The following table gives the calculated static permittivity, effective hole mass and birefringence of 6 crystals that contain oxygen. The calculations were carried out with PBE in VASP 6.6.1.

\begin{tabular}{lrrr}
\hline
crystal & static relative permittivity & hole mass (mₑ) & birefringence, extraordinary less ordinary index \\
\hline
BaO (rock salt) & 114.36 & 1.1 & 0.0000 \\
Sr2TiO4 (I4/mmm) & 105.53 & 1.5 & -0.0744 \\
Ti2SnPbO6 (P4mm) & 33.62 & 0.6 & -0.0301 \\
LaLu2YO6 (P-3m1) & 24.37 & 1.2 & -0.0380 \\
YClO (P4/nmm) & 20.31 & 1.0 & -0.0729 \\
Mg2TiSiO6 (R3) & 14.81 & 1.7 & -0.1972 \\
\hline
\end{tabular}

- At one end of the range lies Mg2TiSiO6, with an effective hole mass of 1.7 mₑ, and at the other end lies Ti2SnPbO6, with an effective hole mass of 0.6 mₑ.
- In general, a larger effective hole mass is accompanied by a lower birefringence, although the relation is not strict.
- An exception is provided by BaO and Ti2SnPbO6. The effective hole mass is larger for BaO, at 1.1 mₑ compared with 0.6 mₑ, yet the birefringence of BaO is higher, at 0.0000 compared with -0.0301.